# Volume per atom and minimum optical phonon frequency in crystals that contain aluminium

This entry collects volume per atom and minimum optical phonon frequency for 10 crystals that contain aluminium. None of the values is measured: I calculated all of them in UPET with PET-OMAD-S.

| crystal | volume per atom (Å³) | min. optical phonon at Γ (cm⁻¹) |
|---|---|---|
| Al3Ni (Pmmm) | 13.8 | 157 |
| NbAlIr2 (P4/mmm) | 14.5 | 100 |
| NbAl5 (P6_322) | 15.9 | 151 |
| Ta3Al5 (Pmmm) | 16.0 | 109 |
| TiAl4Cu (I4/mmm) | 18.2 | 55 |
| RbYAl8 (C2/m) | 21.3 | 74 |
| Al2Ga5As4P3 (R3m) | 21.6 | 35 |
| Al4Sb3P (P-43m) | 26.7 | 67 |
| AlCuTe2 (P3m1) | 27.1 | 35 |
| Al2GaIn2Sb5 (Cm) | 31.0 | 39 |

Of the crystals listed, Al2GaIn2Sb5 has the largest volume per atom, 31.0 Å³, and Al3Ni the smallest, 13.8 Å³. On the whole, the volume per atom is smaller where the minimum optical phonon frequency is higher. The tendency does not hold for Al2GaIn2Sb5 and Al2Ga5As4P3: with 39 cm⁻¹ the minimum optical phonon frequency of Al2GaIn2Sb5 is higher than the 35 cm⁻¹ of Al2Ga5As4P3, while the volume per atom of Al2GaIn2Sb5, 31.0 Å³, is larger than that of Al2Ga5As4P3, 21.6 Å³.